We ran PBEsol calculations in FLEUR MaX-R8.1 on 7 crystals of space group I4/mcm and collected their band gap and effective electron mass in the table below. The atomic positions and cell shapes used here were obtained earlier with PBE.

\begin{tabular}{lrr}
\hline
crystal & band gap (eV) & electron mass (mₑ) \\
\hline
AlInO3 & 0.70 & 0.20 \\
LiInTe2 & 0.41 & 0.21 \\
NaInTe2 & 0.58 & 0.23 \\
KInTe2 & 0.96 & 0.29 \\
MgHfO3 & 1.97 & 0.31 \\
RbInTe2 & 1.08 & 0.32 \\
LaLuO3 & 2.27 & 0.94 \\
\hline
\end{tabular}

The effective electron mass and the band gap mostly rise together here, with a few crystals out of step. An exception to watch for is LiInTe2. Its effective electron mass of 0.21 mₑ is above the 0.20 mₑ of AlInO3, and still its band gap (0.41 eV) is smaller than that of AlInO3 (0.70 eV). No crystal in the table has an effective electron mass above that of LaLuO3 (0.94 mₑ) or below that of AlInO3 (0.20 mₑ). Band gaps calculated with PBEsol are usually smaller than measured ones.